Table of effective hole mass and formation energy for crystals that contain aluminium

For 10 crystals that contain aluminium, the effective hole mass and formation energy were calculated with PBE, using Quantum ESPRESSO 7.5. The results are given in the table below.

| crystal | structure | hole mass (mₑ) | formation energy (eV/atom) |
|---|---|---|---|
| Al7Sb4P3 | C2 | 0.28 | −0.3357 |
| Al4AsP3 | P-43m | 0.31 | −0.5942 |
| Al4InP5 | R3m | 0.37 | −0.5370 |
| Sc2Al3GaN6 | P-1 | 0.37 | −1.1476 |
| TaAlPb2O6 | Pmm2 | 0.51 | −2.1860 |
| TiAl2Ru | F-43m | 0.60 | −0.5510 |
| ScAl2GaN4 | P3m1 | 0.66 | −1.1615 |
| Al5InN6 | R3 | 0.89 | −1.1042 |
| Lu4AlGa3O12 | R3 | 1.89 | −2.7866 |
| AlGaIn2O6 | P-6m2 | 1.92 | −1.9702 |

In most cases, the crystals with a larger effective hole mass are those with a lower formation energy. One exception concerns Al5InN6 and TaAlPb2O6. The effective hole mass is larger for Al5InN6 (0.89 mₑ) than for TaAlPb2O6 (0.51 mₑ), while the formation energy of Al5InN6, at −1.1042 eV/atom, is higher than that of TaAlPb2O6, at −2.1860 eV/atom. Similarly, TiAl2Ru and Sc2Al3GaN6 do not conform. The effective hole mass of TiAl2Ru, 0.60 mₑ, is larger than the 0.37 mₑ of Sc2Al3GaN6. Even so, the formation energy of TiAl2Ru (−0.5510 eV/atom) is higher than that of Sc2Al3GaN6 (−1.1476 eV/atom). Among these crystals, the formation energy of Al7Sb4P3 is the highest, at −0.3357 eV/atom. That of Lu4AlGa3O12 is the lowest, at −2.7866 eV/atom.